Listed: Fermi velocity, density of states near the Fermi level, formation energy and mean nearest-neighbour distance of 10 crystals that contain silver. All values were calculated with r2SCAN in VASP 6.6.1.

<table>
<tr><th>crystal</th><th>structure</th><th>mean Fermi velocity (×10⁵ m/s)</th><th>DOS within 0.2 eV of the Fermi level (states/eV per atom)</th><th>formation energy (eV/atom)</th><th>mean nearest-neighbour distance (Å)</th></tr>
<tr><td>MgCdAg2</td><td>Heusler</td><td>14.29</td><td>0.3</td><td>-0.15</td><td>2.8762</td></tr>
<tr><td>AgAu</td><td>R-3m</td><td>14.16</td><td>0.3</td><td>-0.06</td><td>2.8970</td></tr>
<tr><td>MgAg2Au</td><td>Heusler</td><td>12.97</td><td>0.3</td><td>-0.21</td><td>2.8308</td></tr>
<tr><td>LiAg2Sn</td><td>Heusler</td><td>12.31</td><td>0.2</td><td>-0.21</td><td>2.8658</td></tr>
<tr><td>AgPtBi2</td><td>P-3m1</td><td>7.85</td><td>0.3</td><td>-0.14</td><td>2.8540</td></tr>
<tr><td>Ni2AgSn</td><td>Heusler</td><td>6.58</td><td>0.5</td><td>-0.01</td><td>2.6513</td></tr>
<tr><td>CoAg</td><td>R-3m</td><td>5.61</td><td>0.5</td><td>0.41</td><td>2.6869</td></tr>
<tr><td>TiAg3</td><td>P4/mmm</td><td>4.07</td><td>0.8</td><td>0.06</td><td>2.8546</td></tr>
<tr><td>AlAgPtRh</td><td>Pmmm</td><td>3.77</td><td>0.7</td><td>-0.41</td><td>2.7079</td></tr>
<tr><td>ZnAgN</td><td>half-Heusler</td><td>2.58</td><td>0.2</td><td>0.72</td><td>2.3536</td></tr>
</table>

- Mean nearest-neighbour distance: maximum for AgAu (2.8970 Å), minimum for ZnAgN (2.3536 Å).
- A tendency is seen for the Fermi velocity to be higher in crystals whose mean nearest-neighbour distance is larger.
- TiAg3 and MgAg2Au run against this. TiAg3 has the larger mean nearest-neighbour distance (2.8546 Å against 2.8308 Å), but its Fermi velocity, 4.07 ×10⁵ m/s, is lower than the 12.97 ×10⁵ m/s of MgAg2Au.